Crystals that contain tellurium: calculated density, band gap and volume per atom

For 10 crystals that contain tellurium, the table gives the density, band gap and volume per atom. These values come from calculations with r2SCAN, carried out in VASP. The mean atomic mass comes straight from the formula and is not an outcome of the calculations.

```
crystal,structure,density (g/cm³),mean atomic mass (u),band gap (eV),volume per atom (Å³)
Cs4TeS,R-3m,3.6,115.22,2.1,52.505
ZnHg4Te5,R3m,7.3,150.57,0.0,34.136
Hg4TeSe3,P3m1,7.8,145.86,0.0,31.165
ZnAg2GeTe4,I-4,5.9,108.02,0.4,30.491
Zn2SnTe2Se,Cm,5.4,97.27,0.3,30.110
Mg3Zn3Te5S,P3m1,4.5,78.26,1.9,29.159
Sn2TeS,P4/mmm,5.7,99.27,0.0,28.767
AlCuTe2,Pmn2_1,5.2,86.43,0.5,27.568
Ag2HgSiTeSe3,Cm,6.2,101.12,0.2,27.145
Cd5Te3Se2,C2/m,7.0,110.28,0.0,26.179
```

- If we compare the band gap with the density, the one generally rises as the other falls, though not in every case.
- Ag2HgSiTeSe3 does not fit this tendency: its band gap is larger than that of Sn2TeS (0.2 eV against 0.0 eV), yet its density is higher (6.2 g/cm³ against 5.7 g/cm³).
- Averaged over the 3 crystals that contain sulfur, the band gap comes to 1.3 eV. For the remaining crystals the mean is 0.2 eV.